**Point defects in crystals that contain aluminium: calculated maximum shift of a host atom and defect formation energy**

Using UPET 0.3.1 with PET-OMat-S, we calculated the maximum shift of a host atom and defect formation energy of 7 point defects in crystals that contain aluminium, and the results are collected in the table.

```
crystal       crystal structure                                             defect  max. shift of a host atom (Å)  defect formation energy (eV)
Al3GaIn4Se12                 R3         In vacancy (site 1 of 4), cell of 39 atoms                            0.6                           3.2
AlGa2Sb2P                  P3m1        Sb vacancy (next to 4 Ga), cell of 23 atoms                            0.5                           2.4
AlGa2AsN2                  P3m1  Al-on-Ga antisite (4-fold site), cell of 24 atoms                            0.0                          -0.8
AlGaO3                      R3c                       Ga vacancy, cell of 39 atoms                            0.2                           8.4
AlGaPN                     Pmm2                       Al vacancy, cell of 31 atoms                            0.6                           3.9
KAlSiO4                    P6_3                  Al interstitial, cell of 43 atoms                            2.5                           2.8
GaAlAs2                     R3m         Al vacancy (site 1 of 2), cell of 31 atoms                            0.3                           3.5
```

No clear relation between maximum shift of a host atom and defect formation energy appears in this table.

Defect energies here are for neutral defects, with atoms exchanged with the pure elements.